## Crystals with the fcc structure compared by density of states near the Fermi level, Fermi velocity, volume per atom and density

This table gives calculated density of states near the Fermi level, Fermi velocity, volume per atom and density of 9 crystals with the fcc structure. The calculations were done with PBEsol+SOC in VASP.

```
crystal,DOS within 0.2 eV of the Fermi level (states/eV per atom),mean Fermi velocity (×10⁵ m/s),volume per atom (Å³),density (g/cm³)
W,1.00,4.737,16.049,19.021
Ta,1.29,5.367,18.169,16.537
Mo,1.23,5.468,15.597,10.215
Ir,0.91,7.372,14.119,22.607
Li,0.50,7.929,20.064,0.574
Cu,0.30,10.964,11.357,9.291
Pb,0.51,13.352,30.053,11.448
Ag,0.26,14.123,16.596,10.793
Al,0.41,14.464,16.139,2.776
```

Fermi velocity and volume per atom do not appear to be linked in any clear way here. No crystal in the table exceeds the volume per atom of Pb, 30.053 Å³, and none falls below that of Cu, 11.357 Å³.